**Crystals of space group Pmmn: mean nearest-neighbour distance, band gap and density from calculation**

This table reports the mean nearest-neighbour distance, band gap and density of 8 crystals of space group Pmmn, calculated with LDA using SIESTA. The column of mean atomic masses is derived from the formulas rather than computed.

```
crystal,mean nearest-neighbour distance (Å),band gap (eV),density (g/cm³),mean atomic mass (u)
Rb3AuGe4,2.85,0.80,5.053,93.0
Cs3AuGe4,2.91,0.88,5.525,110.8
ZrSiN2,1.96,0.00,6.313,36.8
WMoSe4,2.53,0.84,8.317,99.3
WMoTe4,2.72,0.68,8.956,131.7
Ag3Sn,2.88,0.00,10.377,110.6
TaNi3,2.47,0.00,12.858,89.3
VPdPt,2.63,0.00,14.224,117.5
```

Moving to entries with a higher density, one usually finds that the band gap is smaller. An exception is WMoTe4: its density (8.956 g/cm³) is higher than that of ZrSiN2 (6.313 g/cm³), yet its band gap, 0.68 eV, is larger than that of ZrSiN2 (0.00 eV).